## Values of energy above the bulk, layer spacing and mean nearest-neighbour distance for sheets that contain platinum

This table lists the energy above the bulk, layer spacing and mean nearest-neighbour distance of 8 sheets that contain platinum, calculated with PBE+D3(BJ) in VASP.

```
crystal         form  energy above the bulk (J/m²)  layer spacing (Å)  mean nearest-neighbour distance (Å)
NbPtSnS6    2 layers                         0.447              5.668                               2.4297
PtO2        3 layers                         0.479              4.263                               2.0455
HfTaPtSe6   2 layers                         0.511              6.020                               2.5489
HfPtTe2Se2  2 layers                         0.548              6.201                               2.6143
TiPtTe3S    2 layers                         0.608              6.151                               2.5456
Pt2TeSeS2   2 layers                         0.766              9.652                               2.4941
Pt3Te2      2 layers                         0.781              8.225                               2.6449
Pt2TeSe3    3 layers                         0.808              9.755                               2.5667
```

The layer spacing and the energy above the bulk mostly move together, so a larger layer spacing usually means a higher energy above the bulk. NbPtSnS6 and PtO2 go against the trend. With 5.668 Å against 4.263 Å, NbPtSnS6 has the larger layer spacing, yet its energy above the bulk of 0.447 J/m² is lower than the 0.479 J/m² of PtO2. For the 5 crystals that contain tellurium, the mean layer spacing comes to 7.997 Å. The remaining crystals average 5.317 Å.